The table below collects the gap between filled and empty levels and maximum atomic spin moment of 6 iron-doped crystals, all of which were calculated with HSE06 in the unnamed code. The crystal structures used in these calculations had previously been relaxed with PBE.

| crystal | crystal structure | defect | gap between filled and empty levels (eV) | max. spin moment of an atom (μB) |
|---|---|---|---|---|
| SrTiO3 | R3m | Fe-doped, cell of 35 atoms | 0.0 | 3.52 |
| BaTiO3 | P6_3/mmc | Fe-doped, cell of 30 atoms | 0.0 | 3.74 |
| GaAs | zinc blende | Fe-doped, cell of 32 atoms | 1.0 | 3.66 |
| V2Mn2O7 | C2/m | Fe-doped, cell of 33 atoms | 1.0 | 4.06 |
| ScInN2 | R-3m | Fe-doped, cell of 32 atoms | 1.7 | 3.93 |
| Li2MgMn3O8 | R-3m | Fe-doped, cell of 28 atoms | 3.1 | 2.69 |

Within this set, Fe-doped V2Mn2O7 has the largest maximum atomic spin moment, at 4.06 μB, whereas Fe-doped Li2MgMn3O8 has the smallest maximum atomic spin moment, at 2.69 μB. For the crystals considered here, knowing the gap between filled and empty levels says little about the maximum atomic spin moment, as no consistent relation between them can be seen.